# Crystals that contain selenium compared by band gap and volume per atom

Using the unnamed code and r2SCAN, I worked out the band gap and volume per atom of 9 crystals that contain selenium. The results are gathered in the table. The mean atomic mass in the table follows from the formula alone, not from any calculation.

```
crystal       structure  band gap (eV)  volume per atom (Å³)  mean atomic mass (u)
Zr2HfSnSe2O6       Fmm2            1.7                 15.73                 61.13
LiNbSe3             R3c            0.9                 22.48                 67.35
PdTeSe            P2_13            0.0                 22.57                104.33
NaLiSe2            P3m1            0.7                 22.57                 46.97
NbCu3Se4          P-43m            1.5                 22.70                 74.93
Cd2PbSe2S         P-3m1            0.5                 24.01                103.67
BeAg2SnSe4          I-4            0.9                 24.51                 82.42
Cd2Pb2Te3Se        Pmmm            0.0                 30.18                137.62
Sb4Te4SeS            Pm            0.5                 32.65                110.85
```

The band gap and the mean atomic mass largely move against each other: the larger the one, the lower the other, as a rule. The tendency does not hold for NbCu3Se4 compared with NaLiSe2. Although the band gap of NbCu3Se4 is larger (1.5 eV against 0.7 eV), its mean atomic mass, 74.93 u, is higher than the 46.97 u of NaLiSe2. The 3 crystals that contain tellurium average 0.2 eV in band gap. The remaining ones average 1.0 eV.